Listed below are 10 crystals of three elements together with their volume per atom and density. These quantities were computed at the PW91 level, and SIESTA was used for all calculations.

```
crystal          structure  volume per atom (Å³)  density (g/cm³)
Y3NbO7                Cmmm                13.683             5.20
CsNbF6                 R-3                19.283             3.66
Hf4CN2                Cmme                13.757            13.00
BaGe2P2             I4/mmm                24.428             4.68
TiTa3Si4              Fmmm                15.702             9.29
HgCdTe2             P4/mmm                28.788             8.19
BaSnO3    cubic perovskite                14.909             6.77
SiSn3O8               Cmmm                11.620             6.10
In2CdSe4              Aem2                29.755             5.25
In3AsP2               Imm2                27.857             4.78
```

- For the crystals in the table, the volume per atom gives no clear indication of the density.
- Density follows directly from the mean atomic mass and the volume per atom: the former, in u, is divided by the latter, in Å³, and the quotient is multiplied by 1.6605 to yield g/cm³.
- When the crystals are grouped, the 3 that contain oxygen show a mean volume per atom of 13.404 Å³, while the remainder show 22.796 Å³.